Values of gap between filled and empty levels and maximum atomic spin moment for a set of point defects in crystals that contain yttrium

Below are the gap between filled and empty levels and maximum atomic spin moment of 14 point defects in crystals that contain yttrium, all calculated with r2SCAN in VASP 6.6.1. For the geometries, I used structures relaxed with PBEsol.

```json
[
  {"crystal": "YInSe2S", "crystal structure": "–", "defect": "25% Ca, sheet", "gap between filled and empty levels (eV)": 0.0, "max. spin moment of an atom (μB)": 0.068},
  {"crystal": "Y2TaNbO8", "crystal structure": "C2", "defect": "Ca-doped, cell of 24 atoms", "gap between filled and empty levels (eV)": 0.0, "max. spin moment of an atom (μB)": 0.096},
  {"crystal": "LaYHf2O7", "crystal structure": "Imma", "defect": "Hf-on-La antisite, cell of 44 atoms", "gap between filled and empty levels (eV)": 0.0, "max. spin moment of an atom (μB)": 0.210},
  {"crystal": "YAl2N3", "crystal structure": "Cmc2_1", "defect": "25% Zn", "gap between filled and empty levels (eV)": 0.0, "max. spin moment of an atom (μB)": 0.211},
  {"crystal": "YIn2N3", "crystal structure": "P-3m1", "defect": "Y vacancy, cell of 23 atoms", "gap between filled and empty levels (eV)": 0.0, "max. spin moment of an atom (μB)": 0.256},
  {"crystal": "YInN2", "crystal structure": "R-3m", "defect": "Y vacancy, cell of 27 atoms", "gap between filled and empty levels (eV)": 0.0, "max. spin moment of an atom (μB)": 0.263},
  {"crystal": "YScIn2N4", "crystal structure": "Pm", "defect": "6.25% C", "gap between filled and empty levels (eV)": 0.0, "max. spin moment of an atom (μB)": 0.264},
  {"crystal": "YScInN3", "crystal structure": "Imm2", "defect": "In vacancy, cell of 29 atoms", "gap between filled and empty levels (eV)": 0.0, "max. spin moment of an atom (μB)": 0.297},
  {"crystal": "Y2Si2O7", "crystal structure": "C2/m", "defect": "25% Al", "gap between filled and empty levels (eV)": 0.0, "max. spin moment of an atom (μB)": 0.355},
  {"crystal": "Y3Sc2InN6", "crystal structure": "P2/m", "defect": "Y vacancy (site 1 of 2), cell of 23 atoms", "gap between filled and empty levels (eV)": 0.0, "max. spin moment of an atom (μB)": 0.369},
  {"crystal": "Y4AlInN6", "crystal structure": "P3m1", "defect": "16.7% C", "gap between filled and empty levels (eV)": 0.0, "max. spin moment of an atom (μB)": 0.436},
  {"crystal": "LaYO3", "crystal structure": "P-3m1", "defect": "16.7% N", "gap between filled and empty levels (eV)": 0.4, "max. spin moment of an atom (μB)": 0.510},
  {"crystal": "YAlO3", "crystal structure": "Imma", "defect": "Zr-doped, cell of 40 atoms", "gap between filled and empty levels (eV)": 0.7, "max. spin moment of an atom (μB)": 0.670},
  {"crystal": "LaYTa2O8", "crystal structure": "P2", "defect": "W-doped, cell of 24 atoms", "gap between filled and empty levels (eV)": 0.5, "max. spin moment of an atom (μB)": 0.791}
]
```

Of all the crystals here, W-doped LaYTa2O8 has the largest maximum atomic spin moment (0.791 μB) and YInSe2S with 25% Ca the smallest (0.068 μB). On the whole, the maximum atomic spin moment rises with the gap between filled and empty levels in this table. Zr-doped YAlO3 and W-doped LaYTa2O8 go the other way. The gap between filled and empty levels is 0.7 eV for Zr-doped YAlO3 and 0.5 eV for W-doped LaYTa2O8, so larger for Zr-doped YAlO3, but the maximum atomic spin moment of Zr-doped YAlO3 is smaller, 0.670 μB against 0.791 μB.